For 16 films with (100) faces, the ionisation energy and minimum direct gap were calculated with HSE06 in VASP and are given in the table. Before these calculations, each structure was relaxed with PBE.

```
crystal,crystal structure,film,ionisation energy (eV),minimum direct gap (eV)
Al3SbAs2(100),I-4m2,4.2 Å,5.600,2.235
NbCuO3(100),C2/m,10.2 Å,6.300,2.555
Pb6SeS5(100),C2/m,19.2 Å,4.722,0.847
Si3GeSn2(100),Imm2,"6.2 Å, H-capped",4.968,1.590
Al4GaP5(100),I-4m2,7.8 Å,6.192,2.523
SiGe2(100),Pmn2_1,"4.0 Å, H-capped",5.483,2.907
Al2O3(100),C2/m,5.8 Å,8.257,5.900
SnO2(100),rutile,7.2 Å,9.054,3.151
InCuSe2(100),Pmn2_1,4.1 Å,5.595,1.359
Li3PSe4(100),I-42m,6.0 Å,5.831,2.897
In3AsP2(100),I-4m2,6.4 Å,5.476,1.662
TiO2(100),I4_1/amd,5.7 Å,7.963,4.147
ZrTiO4(100),I-4m2,5.9 Å,7.693,4.383
Al5AsP4(100),I-4,8.8 Å,5.649,1.510
Cu3I2Br(100),Imm2,4.2 Å,5.677,3.217
Al2AsP(100),P-4m2,17.9 Å,5.935,2.077
```

- The highest ionisation energy in the table belongs to SnO2(100) (9.054 eV), the lowest to Pb6SeS5(100) (4.722 eV).
- The tendency is clear but not strict: a larger minimum direct gap usually means a higher ionisation energy.
- The tendency fails for SiGe2(100) and Al2AsP(100). Although SiGe2(100) has the larger minimum direct gap (2.907 eV against 2.077 eV), its ionisation energy is lower (5.483 eV against 5.935 eV).
- The 5 crystals that contain oxygen have a mean ionisation energy of 7.853 eV, the others one of 5.557 eV.